Ionisation energy and band gap in a set of films with (110) faces

We list 14 films with (110) faces in the table below. Each row shows the ionisation energy and band gap of one crystal. These values were computed with PBE in GPAW.

| crystal | crystal structure | film | ionisation energy (eV) | band gap (eV) |
|---|---|---|---|---|
| Sb4Te3Se3(110) | C2/m | 7.0 Å | 5.01 | 0.9 |
| KNaGeF6(110) | F-43m | 11.7 Å | 8.31 | 5.2 |
| ScAlN2(110) | P4/mmm | 6.5 Å | 3.63 | 1.2 |
| CsH(110) | CsCl type | 5.4 Å | 2.84 | 2.1 |
| CuSe2(110) | Pa-3 | 4.4 Å | 5.45 | 0.3 |
| BaSe(110) | rock salt | 9.4 Å | 3.97 | 2.0 |
| Mg2ZnCdO4(110) | P4mm | 11.1 Å | 4.72 | 0.9 |
| SnC(110) | zinc blende | 9.0 Å, H-capped | 4.54 | 1.7 |
| NaCl(110) | rock salt | 4.0 Å | 6.55 | 4.5 |
| SiS2(110) | I-42d | 10.0 Å | 6.75 | 2.4 |
| BaSrO2(110) | P4/mmm | 10.9 Å | 3.05 | 1.9 |
| MgO(110) | rock salt | 7.5 Å | 4.67 | 1.8 |
| C(110) | diamond | 5.0 Å, H-capped | 3.50 | 2.4 |
| InAs(110) | – | 11 Å, As at the surface | 4.84 | 0.6 |

Knowing the ionisation energy of a crystal here says little about its band gap.